We run PET-OMAD-S calculations in UPET on 9 crystals that contain platinum and collect their mean nearest-neighbour distances in the table below. Unlike the other columns, the mean atomic mass follows from the formula rather than from the calculations.

```
crystal    structure  mean nearest-neighbour distance (Å)  mean atomic mass (u)
Al6PtIr2        Pmmm                                2.542                    82
Al4NiPt3       Im-3m                                2.616                    94
NiPt3Si4          Pm                                2.375                    95
TiPtGe2       Pmn2_1                                2.553                    97
Al2PtIr       P4/mmm                                2.613                   110
LaYPt4Si4       Cmmm                                2.574                   112
PtGe2       fluorite                                2.597                   113
ZnPt       CsCl type                                2.623                   130
Ta3Pt          Pm-3n                                2.641                   184
```

If we scan the mean nearest-neighbour distance column, Ta3Pt comes out on top and NiPt3Si4 ends up at the bottom. When the mean nearest-neighbour distance goes up, the mean atomic mass mostly goes up with it. Compare Al4NiPt3 with LaYPt4Si4. With 2.616 Å against 2.574 Å, Al4NiPt3 has the larger mean nearest-neighbour distance, yet its mean atomic mass of 94 u comes out lower than the 112 u we find for LaYPt4Si4.